# Crystals of space group F-43m that contain oxygen and their elastic constant C11 and lattice parameter a

The calculations cover 14 crystals of space group F-43m that contain oxygen. They were run with MACE-MPA-0 in MACE 0.3.16. The table collects the resulting elastic constant C11 and lattice parameter a.

```
crystal     C11 (GPa)  a (Å)
BaSrHfTiO6      299.0   8.16
Al4GaCuO8       280.4   8.17
BaNaTiBiO6      247.8   8.22
Ga4CdCuO8       185.9   8.61
MgZnIn4O8       183.8   9.04
LiAlIr4O8       180.6   8.53
NaLiTi4O8       170.2   8.59
RbLiTi4O8       158.1   8.88
KLiTi4O8        153.9   8.79
TiCO4           152.6   7.34
ZnCdNi4O8       146.1   8.46
LiScIr4O8       110.0   8.70
Li5SbO           55.3   7.83
HgSO4            39.2   8.58
```

The elastic constant C11 is highest for BaSrHfTiO6 (299.0 GPa). It is lowest for HgSO4 (39.2 GPa). The elastic constant C11 does not follow the lattice parameter a in any clear way. Neither rises nor falls with the other. For Ga4CdCuO8 and HgSO4, the lattice parameter a nearly matches, at 8.61 Å and 8.58 Å. The elastic constant C11 clearly does not, at 185.9 GPa and 39.2 GPa. The series NaLiTi4O8 170.2 GPa, KLiTi4O8 153.9 GPa, RbLiTi4O8 158.1 GPa replaces one element by the next one down its group. The elastic constant C11 shows no steady trend along it.